The mean nearest-neighbour distance and Poisson's ratio given here for 9 crystals of two elements are calculated values, obtained with CHGNet 0.3.0 in the chgnet package.

```
crystal             mean nearest-neighbour distance (Å)  Poisson's ratio
TlAs (zinc blende)                                 2.74           0.4626
InN (wurtzite)                                     2.19           0.3571
CuCl (wurtzite)                                    2.32           0.4009
Au3Pt (Cu3Au type)                                 2.91           0.4673
CdAg (WC type)                                     2.98           0.4407
FeNi (P4/mmm)                                      2.49           0.3756
TiC (rock salt)                                    2.17           0.3338
SnO2 (rutile)                                      2.09           0.3335
HfC (rock salt)                                    2.33           0.3327
```

Among the crystals listed, Au3Pt has the highest Poisson's ratio, at 0.4673, and HfC the lowest, at 0.3327. A larger mean nearest-neighbour distance is in general accompanied by a higher Poisson's ratio. An exception is formed by HfC and InN: HfC has the larger mean nearest-neighbour distance (2.33 Å against 2.19 Å), yet its Poisson's ratio is lower (0.3327 against 0.3571).